For 11 point defects in crystals that contain nitrogen, the density of states near the Fermi level, distance to the site's neighbours and change in volume per atom were calculated with LDA, using CP2K 2026.2. The results are collected in the table that follows.

```
crystal     crystal structure    defect  DOS within 0.4 eV of the Fermi level (states/eV per atom)  mean distance to neighbours (Å)  change in volume (%)
GaIn5As3N3               P31m    20% Ge                                                      0.187                             2.42                 −1.28
AlGaAsN                  P3m1     25% C                                                      0.149                             1.90                 −0.79
In3As2N                  P3m1     25% S                                                      0.216                             2.59                 −0.34
Ti4ZnPbN2               P-6m2   12.5% O                                                      0.567                             2.08                 −0.10
Ti2AlN               P6_3/mmc  12.5% Zn                                                      0.435                             2.86                 −0.03
Al8P3N5                  P3m1  4.17% Pb                                                      0.055                             2.53                  1.57
Ti5CN4                   R-3m  6.67% Zr                                                      0.353                             2.17                  1.96
GaInSbN                  P3m1    25% Sn                                                      0.234                             2.10                  3.96
Si3Pb3N8                   C2   12.5% S                                                      0.182                             2.23                 10.99
VN                  NiAs type     25% S                                                      0.582                             2.31                 11.87
B4AsN3                   Pmm2    25% Ge                                                      0.112                             2.28                 48.31
```

- Of all the entries, B4AsN3 with 25% Ge shows the largest change in volume per atom and GaIn5As3N3 with 20% Ge the smallest: 48.31 % against −1.28 %.
- Knowing the distance to the site's neighbours of one of these crystals says little about its change in volume per atom.
- A close match in distance to the site's neighbours does not guarantee a close match in change in volume per atom. VN with 25% S and B4AsN3 with 25% Ge lie at 2.31 Å and 2.28 Å in the one, yet at 11.87 % and 48.31 % in the other.